# Band gap, ionisation energy and electron affinity across films with (100) faces that contain nitrogen

This table covers 16 films with (100) faces that contain nitrogen. It shows band gap, ionisation energy and electron affinity. These were computed with PBE, using CP2K 2026.2. The atomic positions and cells were first relaxed with PBEsol.

```
crystal          crystal structure                    film  band gap (eV)  ionisation energy (eV)  electron affinity (eV)
SiGeN2O(100)                  P2_1                  19.2 Å           3.10                   6.948                   3.847
Al2B3N5(100)                    C2                   6.3 Å           3.29                   5.772                   2.485
GaAl3N4(100)                Pmn2_1                   7.8 Å           2.49                   5.726                   3.235
ZnGeN2(100)                 Pna2_1                   5.4 Å           1.62                   5.699                   4.077
ZnSiN2(100)                 Pna2_1                   7.9 Å           2.21                   5.674                   3.467
NaGeNO(100)                 Pca2_1                  14.0 Å           2.32                   5.543                   3.219
In5P3N2(100)                  Imm2                   3.9 Å           1.57                   5.460                   3.890
AlBN2(100)                  Pmn2_1                   9.9 Å           2.98                   5.209                   2.226
In3As2N(100)                  Imm2                   8.1 Å           0.78                   5.029                   4.246
Y2Si3N4O3(100)             P-42_1m                  11.4 Å           1.64                   4.584                   2.946
Sc2AlIn2N5(100)                  –  9 Å, Al at the surface           0.23                   4.548                   4.317
ScInN2(100)                   C2/m                  13.7 Å           1.53                   4.159                   2.629
Sc3Al2N5(100)                 C2/m                  13.2 Å           0.93                   4.042                   3.111
YSc4N5(100)                   C2/m                  18.6 Å           0.26                   3.841                   3.580
YSc2InN4(100)                I-4m2                  11.6 Å           1.01                   3.728                   2.713
Sc5AlN6(100)                  C2/m                   6.6 Å           0.43                   3.268                   2.836
```

The band gap ranges from 0.23 eV for Sc2AlIn2N5(100) to 3.29 eV for Al2B3N5(100). Compare band gap and ionisation energy. In most cases, the crystal with the larger band gap also has the higher ionisation energy. The tendency does not hold for AlBN2(100) and ZnGeN2(100). The band gap is 2.98 eV for AlBN2(100) and 1.62 eV for ZnGeN2(100). The ionisation energy is 5.209 eV for AlBN2(100) and 5.699 eV for ZnGeN2(100), so lower for AlBN2(100). For the 6 crystals that contain scandium, the mean band gap comes to 0.73 eV. For all other crystals, it comes to 2.20 eV.